Effective electron mass and effective hole mass of crystals that contain arsenic

In this example we look at 19 crystals that contain arsenic. For each of them the table gives the effective electron mass and effective hole mass, all calculated with r2SCAN using VASP.

```json
[
  {"crystal": "B5SbAs2P2", "structure": "R3m", "electron mass (mₑ)": 0.301, "hole mass (mₑ)": 0.3},
  {"crystal": "Al3Ga2In2As7", "structure": "I-4m2", "electron mass (mₑ)": 0.084, "hole mass (mₑ)": 0.2},
  {"crystal": "Al5GaIn2As8", "structure": "Imm2", "electron mass (mₑ)": 0.136, "hole mass (mₑ)": 0.2},
  {"crystal": "Ga3AlAs4", "structure": "Cm", "electron mass (mₑ)": 0.087, "hole mass (mₑ)": 0.2},
  {"crystal": "Bi4AsIO4", "structure": "C2/m", "electron mass (mₑ)": 0.165, "hole mass (mₑ)": 0.2},
  {"crystal": "CsZnAs", "structure": "P-6m2", "electron mass (mₑ)": 0.086, "hole mass (mₑ)": 0.2},
  {"crystal": "B2AsN", "structure": "P-4m2", "electron mass (mₑ)": 0.347, "hole mass (mₑ)": 0.3},
  {"crystal": "AlB4As4N", "structure": "R3m", "electron mass (mₑ)": 0.428, "hole mass (mₑ)": 0.3},
  {"crystal": "MgGeSbAs", "structure": "I2_12_12_1", "electron mass (mₑ)": 0.082, "hole mass (mₑ)": 0.1},
  {"crystal": "AlGa2As2N", "structure": "I-4m2", "electron mass (mₑ)": 0.076, "hole mass (mₑ)": 0.2},
  {"crystal": "MgAs4", "structure": "P2_1/c", "electron mass (mₑ)": 0.318, "hole mass (mₑ)": 0.3},
  {"crystal": "Na3AsSe3", "structure": "R3c", "electron mass (mₑ)": 0.945, "hole mass (mₑ)": 1.3},
  {"crystal": "Al3Sb2As", "structure": "Cm", "electron mass (mₑ)": 0.136, "hole mass (mₑ)": 0.2},
  {"crystal": "Al2SbAs", "structure": "P-4m2", "electron mass (mₑ)": 0.181, "hole mass (mₑ)": 0.2},
  {"crystal": "Al3In2As4P", "structure": "Cm", "electron mass (mₑ)": 0.108, "hole mass (mₑ)": 0.4},
  {"crystal": "B3AsPN", "structure": "P3m1", "electron mass (mₑ)": 0.293, "hole mass (mₑ)": 0.3},
  {"crystal": "Al4AsP2N", "structure": "R3m", "electron mass (mₑ)": 0.194, "hole mass (mₑ)": 0.3},
  {"crystal": "NaLi2As", "structure": "Heusler", "electron mass (mₑ)": 0.304, "hole mass (mₑ)": 0.3},
  {"crystal": "Al2Ga4As5P", "structure": "P1", "electron mass (mₑ)": 0.184, "hole mass (mₑ)": 0.2}
]
```

The effective hole mass and the effective electron mass generally go up together here: where the effective hole mass is larger, the effective electron mass is usually larger too. An exception can be found in Al3In2As4P and Al2Ga4As5P. With 0.4 mₑ, Al3In2As4P has a larger effective hole mass than Al2Ga4As5P with 0.2 mₑ, yet its effective electron mass (0.108 mₑ) is smaller than the effective electron mass of Al2Ga4As5P (0.184 mₑ).